# Comparing films that contain selenium by minimum direct gap and electron affinity

None of the numbers below were measured. The minimum direct gap and electron affinity of these 9 films that contain selenium were calculated with PBE in SIESTA 5.4.2. For the geometry, an earlier relaxation with r2SCAN was used.

```
crystal,crystal structure,film,minimum direct gap (eV),electron affinity (eV)
Zn5Te4Se(11-20),R3m,8.5 Å,2.03,3.287
Cd2HgSeS2(010),Cm,8.3 Å,1.48,4.324
ZnCdSeS(11-20),R3m,4.0 Å,2.59,3.441
BaSe2(010),C2/c,7.2 Å,0.79,2.735
RbBSe3(001),P2_1/c,5.9 Å,1.68,2.736
Zn5TeSe2S2(100),Imm2,8.0 Å,1.86,3.270
InCuSeS(010),Cc,4.0 Å,1.64,3.677
SnPbSe2(11-20),R-3m,17.3 Å,0.62,3.711
Zn2SeS(11-20),P3m1,9.7 Å,2.56,3.213
```

No crystal in the table exceeds the electron affinity of Cd2HgSeS2(010), at 4.324 eV, and none falls below that of BaSe2(010), at 2.735 eV. There is no clear trend linking minimum direct gap and electron affinity among these crystals. On average, the electron affinity is 3.585 eV for the 5 crystals that contain sulfur and 3.117 eV for the others.